Shear modulus, band gap, transverse speed of sound and bulk modulus of crystals that contain scandium

Using VASP at the r2SCAN level, we calculated the shear modulus, band gap, transverse speed of sound and bulk modulus of 10 crystals that contain scandium. The values are listed below.

```
crystal       structure  shear modulus (GPa)  band gap (eV)  transverse speed of sound (km/s)  bulk modulus (GPa)
YSc2InN4           R-3m                123.4           1.11                              4.62              192.45
ScIn5N6            P31m                 53.6           0.99                              2.92              141.23
LaSc2AlN4          P2/m                 94.5           0.69                              4.32              170.57
Sc4AlN5            I4/m                163.7           0.68                              6.23              218.59
YSc2AlN4           R-3m                133.0           0.56                              5.29              206.63
ScTi               Pmma                 35.5           0.00                              3.09               77.05
ThSc3        Cu3Au type                 32.3           0.00                              2.38               53.56
Sc3AlGe           Pm-3m                 43.5           0.00                              3.75               64.14
Sc2Al4FeGe2      I4/mmm                 61.8           0.00                              3.77              102.47
MgScAg2         Heusler                 31.1           0.00                              2.23               80.48
```

If the crystals are compared in pairs, the one with the higher bulk modulus usually also has the larger band gap. YSc2AlN4 and ScIn5N6 go against this tendency. The bulk modulus is higher for YSc2AlN4 (206.63 GPa) than for ScIn5N6 (141.23 GPa), whereas the band gap of YSc2AlN4, 0.56 eV, is smaller than that of ScIn5N6, 0.99 eV. The 5 crystals that contain nitrogen have a mean band gap of 0.81 eV, compared with 0.00 eV for the others.